For 10 crystals of space group R32, I calculated the band gap, density and lattice parameter a with r2SCAN+rVV10 in VASP 6.6.1, and the results are in the table below. The average atomic mass column needs no calculation beyond the formula itself.

```
crystal    band gap (eV)  mean atomic mass (u)  density (g/cm³)  a (Å)
B6AsN5              1.89                    17              2.8  4.606
B3AsN2              1.36                    23              2.8  4.418
SrAl2B2O7           5.13                    23              2.7  4.901
SrSc2B2O7           4.77                    26              2.6  5.122
BaSc2B2O7           4.46                    30              2.8  5.259
B3SbN2              0.62                    30              3.5  4.390
Al2PbB2O7           5.01                    33              3.9  4.914
Sc2PbB2O7           4.53                    36              3.6  5.146
Ni3S2               0.00                    48              6.1  5.657
Ni3Se2              0.00                    67              7.5  5.958
```

Of all the crystals here, Ni3Se2 has the largest lattice parameter a (5.958 Å) and B3SbN2 the smallest (4.390 Å). Broadly speaking, a crystal with a larger lattice parameter a also has a higher mean atomic mass, but the pattern is not strict.

Compare SrAl2B2O7 with B3SbN2. The lattice parameter a of SrAl2B2O7 is larger (4.901 Å against 4.390 Å), and still its mean atomic mass of 23 u is lower than that of B3SbN2, which is 30 u. Taking the 3 crystals that contain nitrogen, the mean lattice parameter a is 4.471 Å, against 5.280 Å for the rest.